Table of Poisson's ratio and elastic constant C11 for crystals that contain boron

This table gives 15 crystals that contain boron with their Poisson's ratio and elastic constant C11, calculated in UPET with PET-MAD-S 1.6. The mean atomic mass is fixed by the formula and is not a result of the runs.

| crystal | structure | Poisson's ratio | mean atomic mass (u) | C11 (GPa) |
|---|---|---|---|---|
| BN | wurtzite | 0.116 | 12.41 | 913.66 |
| MoB2 | P6_3/mmc | 0.183 | 39.19 | 502.07 |
| ScBN2 | P4/mmm | 0.235 | 20.95 | 463.43 |
| ZrTaB2 | R-3m | 0.223 | 73.45 | 321.25 |
| Nb2BP | P6_3/mmc | 0.219 | 56.90 | 321.17 |
| AlB4As2P3 | R3m | 0.176 | 31.30 | 259.71 |
| Ga2BP3 | P3m1 | 0.224 | 40.53 | 188.54 |
| GaBSbP | P3m1 | 0.223 | 58.32 | 181.95 |
| InBP2 | P-4m2 | 0.260 | 46.89 | 175.95 |
| B2TeS2 | I4_1md | 0.154 | 42.67 | 171.63 |
| Ga2InB2As5 | I-4m2 | 0.235 | 65.05 | 153.27 |
| GaCu2BS4 | I-4 | 0.285 | 41.98 | 132.13 |
| In4B3P7 | R3m | 0.294 | 50.61 | 122.26 |
| Al2InBSb4 | P3m1 | 0.274 | 83.33 | 88.04 |
| InBH4S | F-43m | 0.484 | 23.10 | 60.27 |

Crystals with a higher elastic constant C11 mostly have a lower Poisson's ratio, with some exceptions. ScBN2 and B2TeS2 go against this: ScBN2 has the higher elastic constant C11 (463.43 GPa against 171.63 GPa) but the higher Poisson's ratio (0.235 against 0.154).

Poisson's ratio spans from 0.116 for BN to 0.484 for InBH4S. Mean Poisson's ratio: 0.309 for the 5 crystals that contain indium, 0.204 for the others.